**Point defects in crystals that contain antimony: change in volume per atom and distance to the site's neighbours**

The table lists the change in volume per atom and distance to the site's neighbours of 10 point defects in crystals that contain antimony, calculated with PBE+D3(BJ) in the unnamed code.

```json
[
  {"crystal": "Bi3SbTe6", "crystal structure": "P1", "defect": "P-doped, cell of 30 atoms", "change in volume (%)": -2.60, "mean distance to neighbours (Å)": 2.74},
  {"crystal": "Bi3SbTe5Se", "crystal structure": "P1", "defect": "Ti-doped, cell of 30 atoms", "change in volume (%)": -2.33, "mean distance to neighbours (Å)": 2.81},
  {"crystal": "Bi3Sb3Te5Se4", "crystal structure": "P1", "defect": "P-doped, cell of 30 atoms", "change in volume (%)": -1.99, "mean distance to neighbours (Å)": 2.72},
  {"crystal": "Sb2Te2Se", "crystal structure": "R-3m", "defect": "12.5% Ti", "change in volume (%)": -1.66, "mean distance to neighbours (Å)": 2.74},
  {"crystal": "SbI3", "crystal structure": "R-3", "defect": "Si-doped, −0.5% biaxial strain in the (0001) plane, cell of 32 atoms", "change in volume (%)": -0.78, "mean distance to neighbours (Å)": 2.80},
  {"crystal": "BiSbSe3", "crystal structure": "R3m", "defect": "14.3% Cd, −0.5% biaxial strain in the (0001) plane", "change in volume (%)": -0.57, "mean distance to neighbours (Å)": 2.88},
  {"crystal": "Sb2TeSe", "crystal structure": "P3m1", "defect": "S-doped, cell of 48 atoms", "change in volume (%)": -0.43, "mean distance to neighbours (Å)": 2.73},
  {"crystal": "BiSbTe2Se", "crystal structure": "R3m", "defect": "7.69% As", "change in volume (%)": 0.04, "mean distance to neighbours (Å)": 2.97},
  {"crystal": "ZnSiSb2", "crystal structure": "R3m", "defect": "Ag-doped, cell of 28 atoms", "change in volume (%)": 0.61, "mean distance to neighbours (Å)": 2.64},
  {"crystal": "Bi2Sb2Te5S", "crystal structure": "Pm", "defect": "Br-doped, cell of 40 atoms", "change in volume (%)": 1.10, "mean distance to neighbours (Å)": 3.10}
]
```

The distance to the site's neighbours is largest for Br-doped Bi2Sb2Te5S (3.10 Å) and smallest for Ag-doped ZnSiSb2 (2.64 Å). Sorted by change in volume per atom, the crystals show no systematic order in distance to the site's neighbours. Of the crystals in the table, 6 contain bismuth. Their mean distance to the site's neighbours is 2.87 Å, against 2.73 Å for the remaining crystals.